Table of mean nearest-neighbour distance, net spin moment per atom and band gap for a set of crystals of four elements

The table below lists the mean nearest-neighbour distance, net spin moment per atom and band gap of 12 crystals of four elements, as calculated with HISS in the unnamed code.

| crystal | structure | mean nearest-neighbour distance (Å) | net moment per atom (μB) | band gap (eV) |
|---|---|---|---|---|
| Mn3Cd2Re3Ge4 | Cmmm | 2.59 | 0.9 | 0.0 |
| Mg2ZnNiO4 | Pm | 1.96 | 0.2 | 3.4 |
| FeCoRuGe | R-3m | 2.53 | 1.3 | 0.0 |
| KLiMnCl6 | P312 | 2.40 | 0.3 | 2.8 |
| MnCd2Re5Ge4 | Cmmm | 2.59 | 0.3 | 0.0 |
| Gd4BiSbO4 | P4/mmm | 2.51 | 2.8 | 0.0 |
| KNaMnCl6 | P312 | 2.43 | 0.3 | 2.9 |
| KMnAgCl6 | P312 | 2.43 | 0.3 | 1.9 |
| FeCoRuGe | F-43m | 2.53 | 1.2 | 0.0 |
| HfVSn2O8 | Immm | 1.98 | 0.1 | 4.1 |
| CoNiPd4Sn2 | Pmmm | 2.73 | 0.2 | 0.0 |
| Gd4BiSbC4 | P4/mmm | 2.61 | 2.8 | 0.0 |

- On the whole, band gap and mean nearest-neighbour distance move in opposite directions across the table, although individual crystals depart from this.
- One departure from the trend concerns KNaMnCl6 and KLiMnCl6. With a band gap of 2.9 eV, KNaMnCl6 lies above KLiMnCl6 at 2.8 eV, but its mean nearest-neighbour distance, 2.43 Å, is larger than that of KLiMnCl6, 2.40 Å.
- The largest mean nearest-neighbour distance in the table belongs to CoNiPd4Sn2 (2.73 Å), the smallest to Mg2ZnNiO4 (1.96 Å).